# Films with (11-20) faces: mean nearest-neighbour distance and density of states near the Fermi level

The following table reports calculated mean nearest-neighbour distance and density of states near the Fermi level for 12 films with (11-20) faces. The calculations were made with PBE, and SIESTA 5.4.2 was used throughout.

| crystal | crystal structure | film | mean nearest-neighbour distance (Å) | DOS within 0.2 eV of the Fermi level (states/eV per atom) |
|---|---|---|---|---|
| Ag2F(11-20) | CdI2 type | 6.1 Å | 2.46 | 0.139 |
| Ca2N(11-20) | R-3m | 3.6 Å | 2.20 | 0.285 |
| InBP2(11-20) | P3m1 | 5.4 Å | 2.12 | 0.287 |
| AgAu(11-20) | R-3m | 7.3 Å | 2.88 | 0.308 |
| ZnAg2Au3(11-20) | – | 9 Å, Zn at the surface | 2.79 | 0.319 |
| AlAg(11-20) | R-3m | 10.4 Å | 2.78 | 0.382 |
| InAuPdSn(11-20) | – | 8 Å, In at the surface | 2.77 | 0.533 |
| NiPdTeSe(11-20) | P3m1 | 7.9 Å | 2.51 | 0.671 |
| Ti2O(11-20) | CdI2 type | 8.9 Å | 2.06 | 0.791 |
| VNiF(11-20) | R3m | 5.2 Å | 2.10 | 0.833 |
| FeNi(11-20) | WC type | 4.9 Å | 2.43 | 0.969 |
| NiCuRu2(11-20) | R-3m | 7.8 Å | 2.51 | 1.588 |

Comparison of the density of states near the Fermi level with the mean nearest-neighbour distance reveals no consistent tendency in either direction. The values of mean nearest-neighbour distance lie between 2.06 Å, found for Ti2O(11-20), and 2.88 Å, found for AgAu(11-20).